Computed maximum zone-centre phonon frequency without LO shift, density and minimum optical phonon frequency for crystals that contain molybdenum

Here are the maximum zone-centre phonon frequency without LO shift, density and minimum optical phonon frequency I calculated for 6 crystals that contain molybdenum, using SevenNet-0 as implemented in SevenNet.

| crystal | structure | max. phonon at Γ, no LO shift (cm⁻¹) | density (g/cm³) | min. optical phonon at Γ (cm⁻¹) |
|---|---|---|---|---|
| MoTeO6 | P4/mbm | 864 | 4.930 | −239 |
| Mo2SiGe | Heusler | 257 | 8.190 | −68 |
| CoMo2 | fluorite | 150 | 8.850 | −65 |
| Ta5MoC6 | C2/m | 600 | 13.329 | 47 |
| W2MoSi6 | Immm | 348 | 8.525 | 77 |
| HfCo2MoSi2 | Pmc2_1 | 394 | 9.144 | 91 |

The density ranges from 4.930 g/cm³ for MoTeO6 up to 13.329 g/cm³ for Ta5MoC6. The minimum optical phonon frequency follows the density fairly well, in the sense that crystals whose density is higher mostly have a higher minimum optical phonon frequency too. Not every pair fits, though. CoMo2 has a density of 8.850 g/cm³ and W2MoSi6 one of 8.525 g/cm³, so CoMo2 is the one with the higher density, and still its minimum optical phonon frequency of −65 cm⁻¹ is lower than the 77 cm⁻¹ of W2MoSi6. In the phonon table, any negative frequency should be read as an imaginary one. Where one appears, the structure is not stable in this form.